For this numerical experiment the ionisation energy, band gap and electron affinity of 10 films that contain oxygen were calculated with LDA, using Quantum ESPRESSO 7.5, and the results are collected in the following table. All calculations start from crystal structures that had been relaxed beforehand with PBE.

```
crystal        crystal structure    film  ionisation energy (eV)  band gap (eV)  electron affinity (eV)
ZrO2(010)                 P2_1/c  10.5 Å                     4.0          2.107                     1.9
MgO(110)               rock salt   6.0 Å                     5.1          1.955                     3.1
MgBeO2(11-20)               P3m1   4.5 Å                     5.8          3.287                     2.5
In2O3(0001)                 R-3c   9.8 Å                     6.8          1.230                     5.6
Sc2Si2O7(110)               C2/m   5.1 Å                     7.2          3.477                     3.8
Al2O3(0001)                 R-3c   6.6 Å                     7.3          4.848                     2.4
TaAlO4(110)                 C2/m  10.9 Å                     7.3          3.692                     3.6
SiO2(001)               P4_12_12   8.9 Å                     8.4          3.484                     4.9
GeO2(0001)                P3_221   9.6 Å                     8.6          3.326                     5.2
CO2(001)                P4_12_12  12.7 Å                     9.4          5.504                     3.9
```

At the upper end of the ionisation energy values stands CO2(001) with 9.4 eV, and at the lower end stands ZrO2(010) with 4.0 eV. A general tendency emerges from the data, in that a larger band gap is usually found in crystals with a higher ionisation energy. One pair that departs from this trend is GeO2(0001) and Al2O3(0001). Although the ionisation energy of GeO2(0001) is higher (8.6 eV compared with 7.3 eV), its band gap of 3.326 eV is smaller than the 4.848 eV found for Al2O3(0001).